**Minimum optical phonon frequency and longitudinal speed of sound for crystals that contain nitrogen**

SIESTA calculations with LDA gave the minimum optical phonon frequency and longitudinal speed of sound of the 13 crystals that contain nitrogen tabulated below.

| crystal | structure | min. optical phonon at Γ (cm⁻¹) | longitudinal speed of sound (km/s) |
|---|---|---|---|
| B2PN | P-4m2 | 407.6 | 12.8 |
| TiVN2 | P-3m1 | 250.7 | 10.0 |
| V4CN3 | Cmmm | 117.6 | 9.8 |
| TiMoN2 | P-3m1 | 241.3 | 9.5 |
| NbN | WC type | 540.8 | 8.9 |
| Co3N4 | Fd-3m | 79.5 | 8.1 |
| YSc2InN4 | I-4m2 | 142.5 | 7.9 |
| AlGaPN | Pmm2 | 153.0 | 7.3 |
| HfMoN2 | P-3m1 | 159.8 | 7.2 |
| Zr3CN | R3c | 135.5 | 7.0 |
| BaZrN2 | R-3m | 68.9 | 6.5 |
| LiAgSnN2 | P-4m2 | 41.8 | 5.1 |
| GaInAsN | P3m1 | 67.3 | 4.9 |

The highest minimum optical phonon frequency belongs to NbN (540.8 cm⁻¹), the lowest minimum optical phonon frequency to LiAgSnN2 (41.8 cm⁻¹). As a rule, the longitudinal speed of sound is higher where the minimum optical phonon frequency is higher. Against this, HfMoN2 has a higher minimum optical phonon frequency than V4CN3 (159.8 cm⁻¹ against 117.6 cm⁻¹) but a lower longitudinal speed of sound (7.2 km/s against 9.8 km/s).